Crystals of two elements: mean nearest-neighbour distance and density

The table lists the mean nearest-neighbour distance and density of 9 crystals of two elements, calculated with BKS in LAMMPS 22 Jul 2025. Mean atomic mass: taken from the formula, not from the calculations.

```
crystal,structure,mean atomic mass (u),mean nearest-neighbour distance (Å),density (g/cm³)
SiO2,P3_221,20,1.596,2.615
SiO2,P1,20,1.598,1.885
SiO2,Fddd,20,1.599,2.418
SiO2,P6_422,20,1.600,2.408
SiO2,P6_3/mmc,20,1.604,1.964
SiO2,P6_322,20,1.604,1.968
SiO2,I-4m2,20,1.605,1.538
SiO2,P4_2/mnm,20,1.754,4.362
SiO2,Pa-3,20,1.799,4.666
```

Sorting by mean nearest-neighbour distance gives no clear order in the density. Of all entries, SiO2 (Pa-3) has the largest mean nearest-neighbour distance and SiO2 (P3_221) the smallest: 1.799 Å and 1.596 Å.